The table lists maximum zone-centre phonon frequencies without LO shift for 15 crystals that contain tin, calculated with MACE-MPA-0 in MACE. The mean atomic mass is fixed by the chemical formula rather than computed.

| crystal | structure | max. phonon at Γ, no LO shift (cm⁻¹) | mean atomic mass (u) |
|---|---|---|---|
| ZnSnPb4Te6 | P-3m1 | 138.1 | 148.2 |
| FeSn2H6 | Fm-3m | 1536.7 | 33.3 |
| Si5Sn3 | P-43m | 365.0 | 62.1 |
| MgCd2SnO4 | P3m1 | 513.0 | 54.0 |
| Zr2Si3Sn2C3 | R3m | 719.7 | 54.0 |
| Zr2HfSnO8 | Pmm2 | 647.2 | 50.6 |
| Co4GeSn | P-6m2 | 289.8 | 71.2 |
| ZrGe2SnO6 | Fm-3m | 861.3 | 45.1 |
| Ca3Ti2SnO9 | Cmmm | 840.7 | 31.9 |
| Mg3Sn | P6_3/mmc | 215.1 | 47.9 |
| Mg4TiSnO8 | F-43m | 707.9 | 28.0 |
| GeSnTeS | R3m | 199.4 | 87.8 |
| GeSnPb7C7 | P3m1 | 449.5 | 107.9 |
| Cr3SnP | P-42_1m | 345.2 | 61.1 |
| Fe9PtSn2 | Cmmm | 225.1 | 77.9 |

The highest maximum zone-centre phonon frequency without LO shift in the table belongs to FeSn2H6, at 1536.7 cm⁻¹. At the other end is ZnSnPb4Te6, with 138.1 cm⁻¹. There is a tendency for the mean atomic mass to be lower in crystals whose maximum zone-centre phonon frequency without LO shift is higher. An exception appears with GeSnPb7C7 (maximum zone-centre phonon frequency without LO shift 449.5 cm⁻¹, mean atomic mass 107.9 u) and Mg3Sn (maximum zone-centre phonon frequency without LO shift 215.1 cm⁻¹, mean atomic mass 47.9 u): the crystal with the higher maximum zone-centre phonon frequency without LO shift, GeSnPb7C7, has the higher mean atomic mass.